Using GPAW, the band gap and mean nearest-neighbour distance were calculated at the PBEsol level for 16 sheets that contain silicon, and the values are summarised in the following table.

```
crystal	band gap (eV)	mean nearest-neighbour distance (Å)
ZnSiTe3	0.0	2.688
InSiS3	2.0	2.248
GeSiO3	4.3	1.825
Si3GeSe7S	0.0	2.436
MgSi12	0.0	2.305
SiSnSe3S	0.0	2.467
Zn3Si2GeS9	0.0	2.302
Si6As5P	1.4	2.341
ZnSiSe3	0.0	2.452
Si5GeP6	1.7	2.275
SiGeSe2S2	0.0	2.381
Si4BrN4Cl3	2.6	2.005
ZrSiTe	0.0	2.759
Si3C5	1.4	1.602
SiS2	1.6	2.155
Si3As2P	1.4	2.324
```

ZrSiTe shows the largest mean nearest-neighbour distance (2.759 Å) and Si3C5 the smallest (1.602 Å). In general, the band gap tends to be smaller where the mean nearest-neighbour distance is larger.

InSiS3 and Si3C5 depart from this pattern: with 2.248 Å against 1.602 Å, InSiS3 has the larger mean nearest-neighbour distance, yet its band gap of 2.0 eV is larger than the 1.4 eV found for Si3C5. Another departure from the tendency concerns Si6As5P and Zn3Si2GeS9, with mean nearest-neighbour distance values of 2.341 Å and 2.302 Å and band gap values of 1.4 eV and 0.0 eV, respectively, so that the larger mean nearest-neighbour distance is here accompanied by the larger band gap.